Computed interlayer binding energy and minimum direct gap of sheets that contain sulfur

Let's look at 12 sheets that contain sulfur. We use VASP with PBE+D3(BJ) to calculate their interlayer binding energy and minimum direct gap, and the table sums them up.

```
crystal,form,binding energy of the two layers (J/m²),minimum direct gap (eV)
MoS2,"turned 180°, S over Mo",0.5015,1.752
BiSbTe2S,"parallel, Te over S",0.4239,0.575
HfSeS,"turned 180°, S over S",0.3646,1.562
Sb2TeSeS,"parallel, Te over Sb",0.3548,0.444
ZrSeS,"parallel, Se over Zr",0.3548,1.146
SiSeS,"parallel, Se over Se",0.3506,1.222
MoSeS,"parallel, Se over S",0.3457,1.026
Bi2S3,"parallel, S over Bi",0.3117,0.858
SnS2,"turned 180°, S over Sn",0.3015,1.671
GaInTeS,"turned 180°, S over Ga",0.2926,1.029
In2SeS,"turned 180°, Se over In",0.2849,1.250
InS,"turned 180°, S over In",0.2820,1.450
```

The minimum direct gap runs from 0.444 eV for Sb2TeSeS up to 1.752 eV for MoS2. If we plot minimum direct gap against interlayer binding energy for these crystals, we get no clear pattern. Compare Sb2TeSeS and SiSeS. Their interlayer binding energy is nearly equal (0.3548 J/m² and 0.3506 J/m²), while their minimum direct gap is clearly apart (0.444 eV and 1.222 eV).